We calculate the band gaps of 9 crystals that contain oxygen with PBEsol+D3(BJ) in GPAW 26.7.0 and collect the values in the table below. All structures were relaxed with LDA before these calculations. We obtain the mean atomic mass from the formula, not from the calculations.

```
crystal     structure  mean atomic mass (u)  band gap (eV)
SiGeO4          F-43m                  27.5          4.561
SiO2            Fd-3m                  20.0          6.710
BaSrCuBrO2        R3m                  66.7          2.399
In2Si2O7         C2/m                  36.2          3.080
CaCdSi2O6        C2/c                  30.5          3.647
SiO2               Cc                  20.0          6.421
GaInCu2O4        P2/m                  47.0          0.688
GeO2            Fd-3m                  34.9          2.950
ZnCuO2          P-4m2                  40.2          0.000
```

SiO2 (Fd-3m) has the largest band gap in the table, 6.710 eV, and ZnCuO2 the smallest, 0.000 eV. The band gap and the mean atomic mass largely move in opposite directions. Compare BaSrCuBrO2 with ZnCuO2: BaSrCuBrO2 has the larger band gap (2.399 eV versus 0.000 eV) but the higher mean atomic mass (66.7 u versus 40.2 u). Of the crystals, 3 contain copper. Their mean band gap is 1.029 eV, compared with 4.561 eV for the rest.

The calculations do not establish that all of these crystals can be made. Some of them are purely theoretical.